This table gives calculated static permittivity, refractive index, minimum direct gap and birefringence for 7 crystals that contain magnesium. All values come from AM05 calculations that we run in VASP.

| crystal | structure | static relative permittivity | long-wavelength refractive index | minimum direct gap (eV) | birefringence, extraordinary less ordinary index |
|---|---|---|---|---|---|
| K2MgH4 | I4/mmm | 8 | 1.80 | 3.775 | −0.04 |
| MgS | rock salt | 15 | 2.33 | 3.732 | 0.00 |
| MgS | NiAs type | 14 | 2.34 | 3.544 | 0.00 |
| MgS | zinc blende | 7 | 2.01 | 3.436 | 0.00 |
| MgTiO3 | P4mm | 13 | 2.02 | 3.161 | −0.07 |
| MgTe | wurtzite | 8 | 2.34 | 2.442 | 0.03 |
| Mg3ZnTe4 | P-43m | 9 | 2.49 | 1.889 | 0.00 |

As a rule, the table shows a lower refractive index for crystals whose minimum direct gap is larger. Compared with MgS (zinc blende), MgS (rock salt) goes against the trend. It has a larger minimum direct gap, 3.732 eV instead of 3.436 eV, and still its refractive index of 2.33 is higher than the 2.01 of MgS (zinc blende). The mean minimum direct gap is 3.571 eV for the 3 crystals that contain sulfur, compared with 2.817 eV for the rest of the table.